**Comparing Poisson's ratio and Debye temperature across crystals of space group P4/nmm**

The following table covers 7 crystals of space group P4/nmm. It shows their calculated Poisson's ratio and Debye temperature, obtained with PET-MAD-S 1.6 in UPET. The mean atomic mass is not a calculated result. It follows directly from the formula of each crystal.

<table>
<tr><th>crystal</th><th>Poisson's ratio</th><th>mean atomic mass (u)</th><th>elastic Debye temperature (K)</th></tr>
<tr><td>TaNb</td><td>0.4093</td><td>137</td><td>174</td></tr>
<tr><td>PdIrGe</td><td>0.3773</td><td>124</td><td>249</td></tr>
<tr><td>SrAgSeCl</td><td>0.3024</td><td>77</td><td>218</td></tr>
<tr><td>Li4Ag2BiSb</td><td>0.3122</td><td>72</td><td>197</td></tr>
<tr><td>MgAgP</td><td>0.3150</td><td>54</td><td>336</td></tr>
<tr><td>CsRbSCl6</td><td>0.2244</td><td>51</td><td>186</td></tr>
<tr><td>TiNbN2</td><td>0.3072</td><td>42</td><td>650</td></tr>
</table>

On the whole, a higher mean atomic mass goes with a higher Poisson's ratio in this table. A few crystals may not follow this. Not every pair fits. Compare SrAgSeCl (mean atomic mass 77 u, Poisson's ratio 0.3024) with MgAgP (mean atomic mass 54 u, Poisson's ratio 0.3150). The mean atomic mass is higher for SrAgSeCl, and yet the Poisson's ratio is lower. Of all the crystals here, TaNb has the highest Poisson's ratio, with 0.4093. The lowest Poisson's ratio is found for CsRbSCl6, with 0.2244.